### Computed volume per atom and band gap, crystals that contain sulfur

We calculate the volume per atom and band gap of 15 crystals that contain sulfur with MS0, using VASP 6.6.1, and collect the results in the table below.

| crystal | structure | volume per atom (Å³) | band gap (eV) |
|---|---|---|---|
| ZrS | wurtzite | 21.80 | 0.000 |
| Hg4Se3S | P-43m | 28.39 | 0.000 |
| ZrS | rock salt | 17.79 | 0.000 |
| Zn2Cd2TeS3 | P3m1 | 24.65 | 0.000 |
| GeSnSeS | R3m | 23.89 | 0.371 |
| Na2ZnSnSe3S | Cm | 25.27 | 0.834 |
| Cd4Se3S | P-43m | 28.09 | 1.091 |
| Zn2HgS3 | R3m | 21.75 | 1.105 |
| AgGaS2 | I-42d | 21.61 | 1.463 |
| Na2MgSnSe3S | Cm | 28.80 | 1.596 |
| Zn4Se3S | P-43m | 22.02 | 1.944 |
| AlAgS2 | P6_3/mmc | 19.66 | 2.304 |
| SnS2 | I-42d | 29.57 | 2.477 |
| MgZn2S3 | R3m | 20.69 | 3.023 |
| Li3PS4 | I-42m | 19.17 | 3.735 |

We find no clear link between volume per atom and band gap in these data. The volume per atom of ZrS (wurtzite) (21.80 Å³) is close to that of Zn4Se3S (22.02 Å³), while their band gaps differ clearly: 0.000 eV against 1.944 eV. For volume per atom, the values run between 17.79 Å³ for ZrS (rock salt) and 29.57 Å³ for SnS2. Averaging the volume per atom gives 26.88 Å³ over the 4 crystals that contain tin and 22.33 Å³ over the others.